Table of mean nearest-neighbour distance and surface energy for films with (010) faces that contain silicon

Below are mean nearest-neighbour distance and surface energy of 9 films with (010) faces that contain silicon. All values were calculated with PET-OMat-S using UPET.

\begin{tabular}{lrrrr}
\hline
crystal & crystal structure & film & mean nearest-neighbour distance (Å) & surface energy (J/m²) \\
\hline
Ti2SiGe(010) & C2/m & 7.3 Å & 2.61 & 1.544 \\
TaSiGe(010) & Fdd2 & 10.9 Å & 2.60 & 1.673 \\
W2Si3Ge(010) & Amm2 & 6.9 Å & 2.57 & 1.887 \\
ZrTiSi2(010) & Pmc2\_1 & 5.2 Å & 2.52 & 2.127 \\
ScVSi2(010) & Pmc2\_1 & 10.1 Å & 2.49 & 1.600 \\
NiPtSi2(010) & Pmc2\_1 & 17.3 Å & 2.33 & 1.835 \\
VCoSi(010) & Pnma & 5.3 Å & 2.30 & 2.813 \\
Si7C(010) & Cm & 5.4 Å & 2.09 & 1.178 \\
MgSiN2(010) & Pna2\_1 & 6.5 Å & 1.78 & 1.933 \\
\hline
\end{tabular}

Mean nearest-neighbour distance and surface energy look unrelated across these entries. The mean nearest-neighbour distance barely differs between NiPtSi2(010) (2.33 Å) and VCoSi(010) (2.30 Å). The surface energy does: 1.835 J/m² against 2.813 J/m².